The table below gives the surface energy, mean nearest-neighbour distance and density of states near the Fermi level for 15 films with (001) faces. All values were obtained from PBEsol calculations carried out in GPAW 26.7.0.

| crystal | crystal structure | film | surface energy (J/m²) | mean nearest-neighbour distance (Å) | DOS within 0.2 eV of the Fermi level (states/eV per atom) |
|---|---|---|---|---|---|
| HfN(001) | rock salt | 11.2 Å | 1.7 | 2.22 | 0.316 |
| ZrSi(001) | Pnma | 10.6 Å | 2.5 | 2.56 | 0.692 |
| WMo2(001) | I4/mmm | 18.8 Å | 3.6 | 2.68 | 0.800 |
| GaPd2(001) | Pnma | 7.8 Å | 1.7 | 2.51 | 0.332 |
| S(001) | Pm-3m | 5.1 Å | 0.3 | 2.54 | 0.683 |
| Ta(001) | Pm-3n | 3.3 Å | 3.0 | 2.54 | 1.890 |
| Zr2Ag(001) | I4/mmm | 6.0 Å | 2.4 | 2.93 | 1.782 |
| YAs(001) | rock salt | 5.7 Å | 0.8 | 2.84 | 0.047 |
| AgF(001) | rock salt | 7.3 Å | 0.3 | 2.44 | 0.277 |
| Ti2Zn(001) | I4/mmm | 21.4 Å | 2.5 | 2.72 | 1.180 |
| Hf2TaC3(001) | I4/mmm | 6.8 Å | 1.9 | 2.22 | 0.257 |
| Rh(001) | fcc | 9.5 Å | 2.8 | 2.63 | 1.499 |
| SiP2(001) | Pa-3 | 8.5 Å | 0.7 | 2.22 | 0.090 |
| TiGe2(001) | Fddd | 8.7 Å | 1.8 | 2.61 | 0.914 |
| TiMo2Si6(001) | C222 | 6.5 Å | 2.3 | 2.51 | 0.564 |

The density of states near the Fermi level and the surface energy are positively correlated: where the density of states near the Fermi level is higher, the surface energy is usually higher too. This trend is not without exceptions. S(001) has a higher density of states near the Fermi level than Hf2TaC3(001) (0.683 states/eV per atom against 0.257 states/eV per atom), yet its surface energy is lower (0.3 J/m² against 1.9 J/m²).